The following table holds calculated lattice parameter c, density and volume per atom for 10 crystals of the NiAs type. We run all calculations with PBEsol in VASP 6.6.1.

```
crystal  c (Å)  density (g/cm³)  volume per atom (Å³)
PtB       3.68           15.762                  10.8
ZrC       5.20            6.739                  12.7
BiSe      8.34            8.954                  26.7
VS        6.07            5.393                  12.8
InTe      7.59            6.803                  29.6
ZnIr      4.90           12.736                  16.8
AlIr      5.88           11.744                  15.5
VO        5.61            6.537                   8.5
InGe      6.17            6.565                  23.7
FeP       4.98            6.247                  11.5
```

Crystals with a larger lattice parameter c mostly have a larger volume per atom as well. Compare VO with ZnIr: VO has the larger lattice parameter c, 5.61 Å against 4.90 Å, while its volume per atom of 8.5 Å³ is smaller than the 16.8 Å³ of ZnIr. VS and InGe have nearly the same lattice parameter c (6.07 Å and 6.17 Å), but clearly different volumes per atom (12.8 Å³ and 23.7 Å³). For lattice parameter c, the values run between 3.68 Å for PtB and 8.34 Å for BiSe.